### The defect formation energy and maximum gap near the Fermi level of point defects in crystals that contain mercury

This section records the defect formation energy and maximum gap near the Fermi level calculated for 10 point defects in crystals that contain mercury. All values came from r2SCAN calculations carried out in VASP.

| crystal | crystal structure | defect | defect formation energy (eV) | max. gap near the Fermi level (eV) |
|---|---|---|---|---|
| ZnCd2Hg3Te3S3 | Cm | Ar interstitial, cell of 37 atoms | 1.574 | 0.329 |
| MgHgTe2 | R3m | Mg vacancy, cell of 27 atoms | 3.866 | 0.702 |
| Zn3Hg2SeS4 | R3m | Se-on-S antisite (next to 1 Hg and 3 Zn), cell of 30 atoms | 0.083 | 0.707 |
| Mg4ZnHgSe2S4 | Cm | Mg vacancy (site 3 of 4), cell of 23 atoms | 4.756 | 1.393 |
| Cd5Hg2Te6Se | Imm2 | Cd-on-Hg antisite, cell of 28 atoms | -0.762 | 0.641 |
| Ga2HgS4 | I-4 | S interstitial, cell of 36 atoms | 1.742 | 1.328 |
| MgCdHgSe3 | P3m1 | Hg-on-Mg antisite, cell of 24 atoms | 2.482 | 0.512 |
| Cd4Hg2Se5S | Cm | Cd vacancy (site 1 of 4), cell of 35 atoms | 3.414 | 0.649 |
| Cd2HgTe2Se | P3m1 | Se vacancy, cell of 23 atoms | 2.873 | 0.718 |
| ZnHg2Te3 | C2 | O interstitial, cell of 25 atoms | -1.073 | 0.803 |

The maximum gap near the Fermi level ranged from 0.329 eV for the Ar interstitial in ZnCd2Hg3Te3S3 to 1.393 eV for the Mg vacancy in Mg4ZnHgSe2S4. The values did not reveal any clear connection between the maximum gap near the Fermi level and the defect formation energy. Averaged over the 5 crystals that contain cadmium, the maximum gap near the Fermi level was 0.570 eV, and over the remaining ones 0.987 eV. Only neutral defects were considered, and the reference for exchanged atoms was the pure elements.